### Maximum atomic spin moment, change in volume per atom and gap between filled and empty levels calculated for nitrogen-doped crystals that contain oxygen

Calculated values of the maximum atomic spin moment, change in volume per atom and gap between filled and empty levels are reported for 8 nitrogen-doped crystals that contain oxygen. The unnamed code was used throughout, with PBE as the method.

| crystal | crystal structure | defect | max. spin moment of an atom (μB) | change in volume (%) | gap between filled and empty levels (eV) |
|---|---|---|---|---|---|
| Mg2ZnO3 | P-3m1 | N-doped, cell of 54 atoms | 0.548 | 0.49 | 0.123 |
| MgZn3O4 | I222 | N-doped, −1.5% biaxial strain in the (100) plane, cell of 32 atoms | 0.415 | 0.12 | 0.000 |
| GaInCu2O4 | P-6m2 | N-doped, cell of 48 atoms | 0.174 | 0.11 | 0.000 |
| Li2PdO2 | Immm | N-doped, cell of 45 atoms | 0.368 | 0.48 | 0.550 |
| SrWO4 | I4_1/a | N-doped, cell of 24 atoms | 0.502 | 0.69 | 0.509 |
| ScAlIn2O6 | P-6m2 | N-doped, cell of 30 atoms | 0.607 | 0.54 | 1.367 |
| ZrHfTi2O8 | Pmm2 | N-doped, cell of 24 atoms | 0.584 | 0.97 | 0.255 |
| MgZnW2O8 | P2 | N-doped, cell of 24 atoms | 0.482 | 0.93 | 0.460 |

A tendency for the maximum atomic spin moment to be larger in crystals whose change in volume per atom is larger can be seen in the table. An exception is found for N-doped MgZnW2O8 and N-doped Mg2ZnO3. The change in volume per atom of N-doped MgZnW2O8 is larger (0.93 % against 0.49 %), yet its maximum atomic spin moment is smaller (0.482 μB against 0.548 μB). Among the crystals considered, N-doped ZrHfTi2O8 has the largest change in volume per atom, at 0.97 %, while the smallest change in volume per atom, 0.11 %, is obtained for N-doped GaInCu2O4.